## Surface energy, density of states near the Fermi level and work function of films with (100) faces

The surface energy, density of states near the Fermi level and work function shown for the following 10 films with (100) faces were obtained by calculation, with PBE as the method and the unnamed code as the code.

<table>
<tr><th>crystal</th><th>crystal structure</th><th>film</th><th>surface energy (J/m²)</th><th>DOS within 0.2 eV of the Fermi level (states/eV per atom)</th><th>work function (eV)</th></tr>
<tr><td>CoNi2Si6(100)</td><td>I4/mmm</td><td>5.7 Å</td><td>1.5</td><td>0.5</td><td>4.92</td></tr>
<tr><td>WAs2(100)</td><td>C2/m</td><td>12.0 Å</td><td>1.1</td><td>0.6</td><td>4.62</td></tr>
<tr><td>NiPdSi2(100)</td><td>Pmn2_1</td><td>6.8 Å</td><td>1.5</td><td>0.4</td><td>4.61</td></tr>
<tr><td>WMoSi4(100)</td><td>C2/m</td><td>12.2 Å</td><td>2.3</td><td>0.5</td><td>4.53</td></tr>
<tr><td>W3Si4Ge2(100)</td><td>C2/m</td><td>4.0 Å</td><td>2.0</td><td>1.1</td><td>4.51</td></tr>
<tr><td>IrRu2(100)</td><td>Immm</td><td>8.1 Å</td><td>3.0</td><td>1.4</td><td>4.45</td></tr>
<tr><td>Ni2B(100)</td><td>I4/mcm</td><td>7.5 Å</td><td>2.6</td><td>0.7</td><td>4.37</td></tr>
<tr><td>FeCo(100)</td><td>Cmmm</td><td>8.5 Å</td><td>2.5</td><td>1.1</td><td>4.04</td></tr>
<tr><td>TiCu(100)</td><td>P4/nmm</td><td>9.4 Å</td><td>2.0</td><td>0.9</td><td>3.61</td></tr>
<tr><td>LaGa2Ni(100)</td><td>Cmmm</td><td>4.3 Å</td><td>1.1</td><td>1.1</td><td>3.39</td></tr>
</table>

On the whole, the work function and the density of states near the Fermi level move in opposite directions: a larger work function mostly goes with a lower density of states near the Fermi level. The trend does not hold for IrRu2(100) and TiCu(100). Although IrRu2(100) has a larger work function (4.45 eV versus 3.61 eV), its density of states near the Fermi level is higher, at 1.4 states/eV per atom compared with 0.9 states/eV per atom. The same kind of exception appears for W3Si4Ge2(100) and Ni2B(100). Of the two, W3Si4Ge2(100) has the larger work function, 4.51 eV against 4.37 eV, but its density of states near the Fermi level is higher: 1.1 states/eV per atom against 0.7 states/eV per atom for Ni2B(100).